Crystals of four elements, net spin moments per atom

Here are 10 crystals of four elements. Their net spin moments per atom were calculated with LDA in GPAW. Geometries come from an earlier relaxation with PBE. Mean atomic mass comes straight from the formula, not from the calculations.

| crystal | mean atomic mass (u) | net moment per atom (μB) |
|---|---|---|
| V2NiSnO8 (C2/m) | 33.9 | 0.167 |
| V4Ni4Si3Sn (P-43m) | 53.5 | 0.286 |
| Ti3Co3SiGe2 (P-6) | 54.9 | 0.000 |
| SrRu2PbO6 (Imm2) | 59.3 | 0.249 |
| V4Ni4Si3Pb (P-43m) | 60.8 | 0.298 |
| AlInCo2Cu2 (P-6m2) | 64.5 | 0.280 |
| Co4Ni2Cu5Pt (Pmm2) | 72.2 | 0.643 |
| CoCu2SnSe4 (C2) | 77.6 | 0.000 |
| HfV2MoSe8 (Cmmm) | 84.0 | 0.135 |
| MnHg5Te4Se2 (Cm) | 143.9 | 0.414 |

Split the table: the 4 crystals that contain nickel average 0.348 μB in net spin moment per atom, the others 0.180 μB. Sorting by the mean atomic mass does not sort the net spin moment per atom in any clear way.